## Films with (110) faces and their mean nearest-neighbour distance and surface energy

Calculations with PBEsol in GPAW provide the mean nearest-neighbour distance and surface energy of 6 films with (110) faces, which are given in the table below.

| crystal | crystal structure | film | mean nearest-neighbour distance (Å) | surface energy (J/m²) |
|---|---|---|---|---|
| TaAlRu2(110) | P4/mmm | 8.7 Å | 2.591 | 2.7 |
| Si3C(110) | Imm2 | 9.7 Å | 1.878 | 1.5 |
| Al4Pt(110) | I4/m | 4.4 Å | 2.611 | 1.3 |
| Ag5Au4(110) | I4/mmm | 6.1 Å | 2.837 | 1.1 |
| LiPb(110) | CsCl type | 14.9 Å | 3.029 | 0.5 |
| PbS(110) | rock salt | 8.3 Å | 2.720 | 0.3 |

LiPb(110) shows the largest mean nearest-neighbour distance in the table (3.029 Å), while the smallest belongs to Si3C(110) (1.878 Å). On the whole, the crystals with the larger mean nearest-neighbour distance are those with the lower surface energy.

Compare TaAlRu2(110) with Si3C(110). The mean nearest-neighbour distance is larger for TaAlRu2(110) (2.591 Å, against 1.878 Å), while the surface energy of TaAlRu2(110) is higher (2.7 J/m², against 1.5 J/m²). The mean nearest-neighbour distance of TaAlRu2(110), 2.591 Å, lies close to that of Al4Pt(110), 2.611 Å. The surface energy, however, is 2.7 J/m² for TaAlRu2(110) and 1.3 J/m² for Al4Pt(110).